The table below lists the distance to the site's neighbours and change in volume per atom of 13 point defects in crystals that contain niobium, all calculated with MACE-MPA-0 in MACE 0.3.16.

```
crystal      crystal structure                                                             defect  mean distance to neighbours (Å)  change in volume (%)
TiNbAl2Ru4                R-3m                                         Sn-doped, cell of 32 atoms                           2.7096                  0.94
TaNbAl6                   C2/m                                                           2.78% Ge                           2.7992                 −0.11
NbCoSb            half-Heusler                                         As-doped, cell of 24 atoms                           2.5274                 −1.25
NbS                    WC type                                                             25% Ta                           2.5124                  0.04
Nb3Ga                    Pm-3n                                          W-doped, cell of 32 atoms                           2.9824                 −0.39
TaNb2Al12Mo               Pmmm                                                           4.17% Ge                           2.8078                 −0.10
Ba2ZrNbO6               P4/mmm                                         Ag-doped, cell of 40 atoms                           3.0361                 −0.85
TaNbAsP                   Imm2                                                           11.1% Ti                           2.5503                 −0.15
Ta3NbN4O4                   Cm                                                            8.33% C                           1.9889                  0.30
NbN                  NiAs type                                                              25% F                           2.6284                 19.02
Ta3Nb2C5                I4/mmm                                                              10% B                           2.2603                  0.80
ScNb2VB4                  Amm2                                         Mn-doped, cell of 32 atoms                           2.2579                 −0.35
NbCu3Se4                 P-42m  Sb-doped, −3% biaxial strain in the (001) plane, cell of 32 atoms                           2.7508                  1.05
```

For these crystals, the change in volume per atom and the distance to the site's neighbours seem to vary independently of each other. Of the crystals in the table, Ag-doped Ba2ZrNbO6 has the largest distance to the site's neighbours (3.0361 Å) and Ta3NbN4O4 with 8.33% C has the smallest distance to the site's neighbours (1.9889 Å).